Table of density of states near the Fermi level and distance to the site's neighbours for vanadium-doped crystals

With PBEsol in the unnamed code, the density of states near the Fermi level and distance to the site's neighbours were calculated for 8 vanadium-doped crystals, and the table collects the results.

\begin{tabular}{lrrrr}
\hline
crystal & crystal structure & defect & DOS within 0.4 eV of the Fermi level (states/eV per atom) & mean distance to neighbours (Å) \\
\hline
Nb3Au2 & I4/mmm & V-doped, cell of 25 atoms & 0.67 & 2.98 \\
W & Pm-3n & V-doped, cell of 32 atoms & 0.44 & 2.79 \\
Ir3W & P6\_3/mmc & V-doped, cell of 24 atoms & 0.54 & 2.71 \\
NbRu3 & Cu3Au type & V-doped, cell of 32 atoms & 1.08 & 2.66 \\
TiNiSi2 & Pmmm & V-doped, cell of 32 atoms & 0.53 & 2.57 \\
TaNbN2 & P-6m2 & V-doped, cell of 36 atoms & 0.21 & 2.15 \\
WMo3N4 & Cm & V-doped, cell of 32 atoms & 0.43 & 2.12 \\
MnO2 & rutile & V-doped, cell of 24 atoms & 0.23 & 1.87 \\
\hline
\end{tabular}

- Of the crystals listed, V-doped Nb3Au2 has the largest distance to the site's neighbours, at 2.98 Å, and V-doped MnO2 the smallest distance to the site's neighbours, at 1.87 Å.
- A larger distance to the site's neighbours mostly goes with a higher density of states near the Fermi level.
- The tendency does not hold for V-doped W and V-doped NbRu3: the distance to the site's neighbours of V-doped W is larger (2.79 Å against 2.66 Å), but its density of states near the Fermi level, 0.44 states/eV per atom, is lower than that of V-doped NbRu3, 1.08 states/eV per atom.